Zinc vacancies in crystals that contain oxygen: calculated defect formation energy, outward shift of the neighbours and maximum shift of a host atom

Listed below are 10 zinc vacancies in crystals that contain oxygen together with their defect formation energy, outward shift of the neighbours and maximum shift of a host atom, as calculated with PBEsol using the unnamed plane-wave code.

```
crystal	crystal structure	defect	defect formation energy (eV)	mean outward shift of neighbours (Å)	max. shift of a host atom (Å)
MgZnO2	P3m1	Zn vacancy (site 1 of 3), cell of 47 atoms	5.306	0.086	0.1
ZnO	rock salt	Zn vacancy, cell of 53 atoms	1.086	0.132	0.1
Mg3Zn2O5	I4/mmm	Zn vacancy, cell of 49 atoms	4.222	0.146	0.2
ScZnAlO4	R3m	Zn vacancy, cell of 27 atoms	5.944	0.150	0.2
Zn2BiSbO6	R-3	Zn vacancy, cell of 39 atoms	4.407	0.159	0.3
MgZn4Cd3O8	Cm	Zn vacancy (site 3 of 3), cell of 31 atoms	5.704	0.168	0.3
Zn2CdO3	P6_3mc	Zn vacancy (site 1 of 2), cell of 47 atoms	5.381	0.181	0.2
MgZn3O4	Cm	Zn vacancy (site 1 of 3), −2.4% biaxial strain in the (11-20) plane, cell of 31 atoms	5.540	0.206	0.5
Mg2Zn5O7	R3m	Zn vacancy (site 3 of 5), cell of 41 atoms	5.530	0.216	0.2
MgZn7O8	P3m1	Zn vacancy (site 5 of 7), cell of 47 atoms	5.487	0.236	0.3
```

With 0.236 Å, the outward shift of the neighbours of the Zn vacancy in MgZn7O8 is the largest in the table. That of the Zn vacancy in MgZnO2, 0.086 Å, is the smallest. The outward shift of the neighbours and the maximum shift of a host atom tend to rise together: where the outward shift of the neighbours is larger, the maximum shift of a host atom is mostly larger too.

The Zn vacancy in Mg2Zn5O7 and the Zn vacancy in Zn2BiSbO6 run against this tendency. The Zn vacancy in Mg2Zn5O7 has the larger outward shift of the neighbours of the two (0.216 Å and 0.159 Å), while its maximum shift of a host atom is smaller (0.2 Å and 0.3 Å). The trend also fails for the Zn vacancy in MgZn7O8 relative to the Zn vacancy in MgZn3O4. Although the outward shift of the neighbours of the Zn vacancy in MgZn7O8, at 0.236 Å, is larger than the 0.206 Å of the Zn vacancy in MgZn3O4, the maximum shift of a host atom of the Zn vacancy in MgZn7O8 is smaller, with 0.3 Å compared with 0.5 Å. The defects are neutral, and their energies refer to atoms exchanged with the pure elements.